The table lists the mean nearest-neighbour distance, band gap and ionisation energy of 12 films that contain potassium, as calculated with r2SCAN in VASP.

| crystal | crystal structure | film | mean nearest-neighbour distance (Å) | band gap (eV) | ionisation energy (eV) |
|---|---|---|---|---|---|
| KLuS2(11-20) | R-3m | 6.0 Å | 2.74 | 2.307 | 4.48 |
| KAgBr2(10-10) | P-3m1 | 11.0 Å | 2.94 | 2.686 | 5.66 |
| K2S3(100) | Cmc2_1 | 14.3 Å | 2.51 | 1.671 | 4.89 |
| K2PtC2(11-20) | P-3m1 | 10.2 Å | 2.03 | 0.757 | 2.20 |
| K2Zn6O7(100) | P4_2/mnm | 10.8 Å | 2.02 | 1.568 | 5.18 |
| KTlO(010) | C2/m | 7.2 Å | 2.39 | 1.720 | 3.77 |
| K5Br2Cl3(100) | C2/m | 19.9 Å | 3.11 | 4.425 | 6.56 |
| K2S(111) | antifluorite | 8.5 Å | 3.20 | 2.512 | 3.33 |
| KZnP(11-20) | P6_3/mmc | 6.1 Å | 2.56 | 1.435 | 4.07 |
| K2O(110) | antifluorite | 9.0 Å | 2.66 | 1.394 | 2.47 |
| K4HfCS6(010) | Imm2 | 11.3 Å | 2.38 | 2.078 | 5.09 |
| RbKIBr(110) | P4/mmm | 3.5 Å | 3.50 | 4.764 | 5.89 |

Crystals with a larger band gap tend to have a higher ionisation energy as well. Against this trend, the ionisation energy of K2S(111) (3.33 eV) is lower than that of K2Zn6O7(100) (5.18 eV), even though the band gap of K2S(111) (2.512 eV) is larger than that of K2Zn6O7(100) (1.568 eV).